For 7 crystals that contain nickel, the density, volume per atom and maximum atomic spin moment were calculated with PBEsol using VASP 6.6.1, and the results are given in the table.

| crystal | density (g/cm³) | volume per atom (Å³) | max. spin moment of an atom (μB) |
|---|---|---|---|
| MnNi2Pt3 (P2/m) | 15.954 | 13.14 | 3.322 |
| MnFe2Ni2Pt3 (Pmm2) | 14.057 | 12.84 | 3.244 |
| CrNiBi2O6 (P4mm) | 8.654 | 11.99 | 2.245 |
| MnCoNi2B2 (Cm) | 8.098 | 8.64 | 2.192 |
| ZnNiO2 (Cm) | 5.732 | 11.30 | 1.227 |
| CoNi2RhRu (Cm) | 10.899 | 11.59 | 0.957 |
| ZrNi5 (F-43m) | 8.857 | 12.02 | 0.172 |

- The largest volume per atom in the table is found for MnNi2Pt3 (13.14 Å³), and the smallest volume per atom for MnCoNi2B2 (8.64 Å³).
- In most cases, the volume per atom is larger where the density is higher.
- An exception to this tendency is provided by MnCoNi2B2 and ZnNiO2: MnCoNi2B2 has the higher density of the two (8.098 g/cm³ against 5.732 g/cm³), yet its volume per atom (8.64 Å³) is smaller than that of ZnNiO2 (11.30 Å³).
- Density is obtained as the ratio of the mean atomic mass to the volume per atom. For masses in u and volumes in Å³, a factor of 1.6605 converts the result to g/cm³.